**Results for crystals of space group I-4m2: calculated band gap and basal-plane lattice thermal conductivity at 300 K**

The table below lists the band gap and basal-plane lattice thermal conductivity at 300 K of 6 crystals of space group I-4m2, calculated with PBEsol in VASP 6.6.1.

| crystal | band gap (eV) | basal-plane lattice thermal conductivity at 300 K (W/(m K)) |
|---|---|---|
| AlB2N3 | 3.03 | 224.72 |
| Si4GeSn | 0.18 | 36.12 |
| Ga2BAs3 | 0.49 | 32.65 |
| Al3SbP2 | 0.90 | 30.51 |
| Zn2CdS3 | 1.56 | 14.51 |
| Al2In3Sb5 | 0.26 | 10.12 |

The largest band gap in the table belongs to AlB2N3, with 3.03 eV. At the other end of the range lies Si4GeSn, with 0.18 eV. No consistent tendency in the band gap can be read from the basal-plane lattice thermal conductivity at 300 K for this set of crystals.